## Calculated lattice parameter a and formation energy of crystals of space group Fm-3m that contain oxygen

This table contains 13 crystals of space group Fm-3m that contain oxygen. For each, the lattice parameter a and formation energy were calculated with SevenNet-l3i5 in SevenNet.

| crystal | a (Å) | formation energy (eV/atom) |
|---|---|---|
| La2ScAlO6 | 7.865 | -3.339 |
| Ba2TiTaO6 | 8.191 | -3.018 |
| Ba2TaAlO6 | 8.057 | -2.986 |
| Sc2TiAlO6 | 7.508 | -2.755 |
| Sr2TiSnO6 | 8.056 | -2.666 |
| Mg2NbAlO6 | 7.650 | -2.333 |
| ZrHfCd2O6 | 8.261 | -2.175 |
| K2TaBiO6 | 8.257 | -1.871 |
| TaPb2AsO6 | 8.261 | -1.589 |
| Ca6SiSnO2 | 9.572 | -1.546 |
| TaSn2BiO6 | 8.547 | -1.517 |
| YPb2BiO6 | 8.620 | -1.516 |
| ZnRePb2O6 | 8.070 | -1.302 |

- Ordering the crystals by lattice parameter a shows that the formation energy is generally higher where the lattice parameter a is larger.
- Compared with Mg2NbAlO6, Ba2TiTaO6 has a larger lattice parameter a (8.191 Å against 7.650 Å) but a formation energy that is lower (-3.018 eV/atom against -2.333 eV/atom). This pair runs against the tendency.
- Likewise, ZrHfCd2O6 has a larger lattice parameter a than ZnRePb2O6 (8.261 Å against 8.070 Å) and still shows a lower formation energy (-2.175 eV/atom against -1.302 eV/atom).
- In the table, the lattice parameter a of Ca6SiSnO2 (9.572 Å) is the largest, and that of Sc2TiAlO6 (7.508 Å) the smallest.
- For Sr2TiSnO6 and ZnRePb2O6, the lattice parameter a nearly coincides (8.056 Å, 8.070 Å), while the formation energy separates them (-2.666 eV/atom, -1.302 eV/atom).

Some of these crystals exist only on paper. Calculations like these do not show which of them can be made.